Entries: 7 crystals with the cubic perovskite structure. For each, lattice parameter a and minimum direct gap as calculated with r2SCAN+D3(BJ) (GPAW).

```
crystal	a (Å)	minimum direct gap (eV)
CsGeI3	5.919	0.544
CsPbI3	6.287	1.577
CsPbBr3	5.894	1.896
CsPbCl3	5.630	2.302
LaAlO3	3.782	4.129
CsCaBr3	5.675	5.517
RbMgF3	4.047	8.564
```

Of all entries, CsPbI3 has the largest lattice parameter a and LaAlO3 the smallest (6.287 Å and 3.782 Å). Crystals with a larger lattice parameter a mostly have a smaller minimum direct gap. Counterexample: lattice parameter a of CsPbI3 is larger than that of CsGeI3 (6.287 Å, 5.919 Å), yet the minimum direct gap of CsPbI3 is larger (1.577 eV, 0.544 eV). Mean lattice parameter a: 5.937 Å for the 3 crystals that contain lead, 4.856 Å for the others.